**Films that contain oxygen compared by electron affinity and minimum direct gap**

We calculated the electron affinity and minimum direct gap for 11 films that contain oxygen with PBE in VASP 6.6.1, and the results are listed below. Keep in mind that the structures were first relaxed with PBEsol, and only then were the values calculated with another method.

| crystal | crystal structure | film | electron affinity (eV) | minimum direct gap (eV) |
|---|---|---|---|---|
| CsRbO2(100) | Imm2 | 4.2 Å | 0.976 | 1.0 |
| LaYO3(11-20) | P3m1 | 3.8 Å | 1.508 | 3.1 |
| MgO2(11-20) | R-3m | 6.3 Å | 2.334 | 2.5 |
| YAlO3(11-20) | R-3c | 10.5 Å | 2.395 | 4.1 |
| MgO(110) | – | 10 Å, Mg at the surface | 2.541 | 2.1 |
| Sc2Si2O7(110) | C2/m | 10.2 Å | 2.972 | 4.3 |
| Mg2CdO3(110) | I4/mmm | 8.9 Å | 3.097 | 2.2 |
| ZrGeO4(001) | I4_1/a | 13.2 Å | 3.558 | 4.0 |
| TaNbO5(010) | Cm | 7.7 Å | 4.008 | 2.8 |
| TiO2(110) | I4_1/amd | 5.3 Å | 4.351 | 2.9 |
| Ag2O(111) | – | 11 Å, O at the surface | 4.558 | 0.4 |

The largest electron affinity belongs to Ag2O(111) (4.558 eV), and the smallest to CsRbO2(100) (0.976 eV). The minimum direct gap does not follow the electron affinity in any clear way for these crystals.